Band gaps computed for crystals that contain strontium

For 11 crystals that contain strontium, the band gaps given below were obtained from G0W0@PBEsol calculations performed with VASP. Structural relaxation had been carried out beforehand using PBEsol. Only the mean atomic mass is taken directly from the formula rather than from the calculations.

| crystal | structure | mean atomic mass (u) | band gap (eV) |
|---|---|---|---|
| SrMgF4 | R-3m | 31.3 | 9.43 |
| BaSrZr2O6 | R3m | 50.3 | 4.90 |
| SrTe | rock salt | 107.6 | 2.72 |
| SrZrTeO2 | P4/mmm | 67.7 | 2.27 |
| SrZrSeO2 | P4/mmm | 58.0 | 2.89 |
| SrMg2As2 | P-3m1 | 57.2 | 1.90 |
| SrZrO3 | P4mm | 45.4 | 5.17 |
| SrBr2 | fluorite | 82.5 | 6.25 |
| SrZrSO2 | P4/mmm | 48.6 | 3.07 |
| Sr2ClF3 | R3m | 44.6 | 8.99 |
| SrCdF4 | R-3m | 46.0 | 6.99 |

In general, a larger band gap is accompanied by a lower mean atomic mass. Not all crystals follow this pattern. The band gap is larger for SrBr2 (6.25 eV) than for SrMg2As2 (1.90 eV), whereas the mean atomic mass of SrBr2 (82.5 u) is higher than that of SrMg2As2 (57.2 u).